The table covers 10 crystals that contain germanium. Their minimum direct gaps were not measured but calculated, using HSE06 as implemented in VASP 6.6.1. The structures used here had first been relaxed with PBE. The mean atomic mass was worked out from the formula and was not part of the computed results.

```json
[
  {"crystal": "SiGeO4", "structure": "C2", "mean atomic mass (u)": 27, "minimum direct gap (eV)": 5.831},
  {"crystal": "SiGeO4", "structure": "I-4", "mean atomic mass (u)": 27, "minimum direct gap (eV)": 6.565},
  {"crystal": "TiGeO4", "structure": "Pmmm", "mean atomic mass (u)": 31, "minimum direct gap (eV)": 2.968},
  {"crystal": "RbKAl2Ge2O8", "structure": "P3", "mean atomic mass (u)": 32, "minimum direct gap (eV)": 5.476},
  {"crystal": "Mg6SiGe2", "structure": "Immm", "mean atomic mass (u)": 35, "minimum direct gap (eV)": 0.889},
  {"crystal": "GeC", "structure": "wurtzite", "mean atomic mass (u)": 42, "minimum direct gap (eV)": 3.817},
  {"crystal": "Si5Ge3", "structure": "Cmm2", "mean atomic mass (u)": 45, "minimum direct gap (eV)": 0.982},
  {"crystal": "ZnGeSnO4", "structure": "Pmma", "mean atomic mass (u)": 46, "minimum direct gap (eV)": 0.919},
  {"crystal": "GeSnN2", "structure": "Ima2", "mean atomic mass (u)": 55, "minimum direct gap (eV)": 2.214},
  {"crystal": "GeSe2", "structure": "I-42d", "mean atomic mass (u)": 77, "minimum direct gap (eV)": 2.600}
]
```

The minimum direct gap was largest for SiGeO4 (I-4) and smallest for Mg6SiGe2, with values of 6.565 eV and 0.889 eV. Where the minimum direct gap was larger, the mean atomic mass was mostly lower.

An example that did not follow was GeSe2 against Mg6SiGe2. The minimum direct gap was 2.600 eV for GeSe2 and 0.889 eV for Mg6SiGe2, yet the mean atomic mass of GeSe2 (77 u) was higher than that of Mg6SiGe2 (35 u). Of the crystals in the table, 5 contain oxygen. Their mean minimum direct gap was 4.352 eV, against 2.100 eV for the others.